For 11 crystals that contain germanium, the minimum optical phonon frequency and transverse speed of sound were calculated with rigid-ion Morse in LAMMPS 22 Jul 2025. The values are given below.

| crystal | min. optical phonon at Γ (cm⁻¹) | transverse speed of sound (km/s) |
|---|---|---|
| Ba6GeO8 (Fm-3m) | 56.5 | 2.52 |
| Ca2GeO4 (P2_1/c) | 82.8 | 3.00 |
| Li4GeO4 (P-1) | 87.9 | 3.34 |
| Sr4GeSnO8 (C2/m) | 97.3 | 3.25 |
| MgZnGeO4 (I2_12_12_1) | 105.9 | 2.83 |
| ZnGe2O5 (P-1) | 118.0 | 3.50 |
| GeSnO4 (Cmmm) | 166.4 | 4.54 |
| GeO2 (Pa-3) | 175.9 | 4.33 |
| SiGeSn2O8 (Cmm2) | 181.1 | 4.68 |
| Mg2SiGeO6 (R3) | 200.2 | 4.56 |
| MgGeO3 (R-3) | 201.8 | 4.34 |

The minimum optical phonon frequency of MgGeO3, 201.8 cm⁻¹, is the highest minimum optical phonon frequency in the table. At the other end stands Ba6GeO8 with 56.5 cm⁻¹. Where the transverse speed of sound is higher, the minimum optical phonon frequency is mostly higher too.

Li4GeO4 and MgZnGeO4 run against this. Li4GeO4 has the higher transverse speed of sound (3.34 km/s against 2.83 km/s), but its minimum optical phonon frequency, 87.9 cm⁻¹, is lower than the 105.9 cm⁻¹ of MgZnGeO4. The tendency is also not followed by SiGeSn2O8 when compared with MgGeO3. Although a higher transverse speed of sound is recorded for SiGeSn2O8 (4.68 km/s, against 4.34 km/s for MgGeO3), its minimum optical phonon frequency of 181.1 cm⁻¹ is lower than that of MgGeO3, which is 201.8 cm⁻¹. Mean minimum optical phonon frequency: 169.3 cm⁻¹ for the 3 crystals that contain magnesium, 120.7 cm⁻¹ for all others. Calculations of this kind do not show whether all of these crystals can be made. Some of them exist only on paper.